For 9 crystals that contain hafnium, the formation energy and mean nearest-neighbour distance given here were calculated with PBE, using VASP 6.6.1. The mean atomic mass is included for comparison. It follows from the formula and was not calculated.

| crystal | formation energy (eV/atom) | mean atomic mass (u) | mean nearest-neighbour distance (Å) |
|---|---|---|---|
| HfVO4 (Pmc2_1) | -2.8756 | 48.9 | 1.882 |
| Hf3TiO8 (Amm2) | -3.3444 | 59.3 | 2.002 |
| HfNbN2 (P-6) | -1.3568 | 74.9 | 2.131 |
| HfTi3S7O (Amm2) | -1.4105 | 46.9 | 2.264 |
| Hf4CN3 (C2/m) | -1.6154 | 96.0 | 2.268 |
| ZrHfCN (P-6m2) | -1.2337 | 73.9 | 2.288 |
| Hf4W2BN (P-3m1) | -0.2843 | 138.3 | 2.466 |
| Zr5Hf3Si8 (Pm) | -0.8960 | 76.0 | 2.601 |
| Zr3HfSi8 (C222) | -0.5498 | 56.4 | 2.657 |

Where the mean nearest-neighbour distance is larger, the formation energy is mostly higher as well. Hf4CN3 goes against this trend. Its mean nearest-neighbour distance is larger than that of HfNbN2, 2.268 Å against 2.131 Å. Yet its formation energy is lower, -1.6154 eV/atom against -1.3568 eV/atom. The mean nearest-neighbour distance is largest for Zr3HfSi8 and smallest for HfVO4, with values of 2.657 Å and 1.882 Å.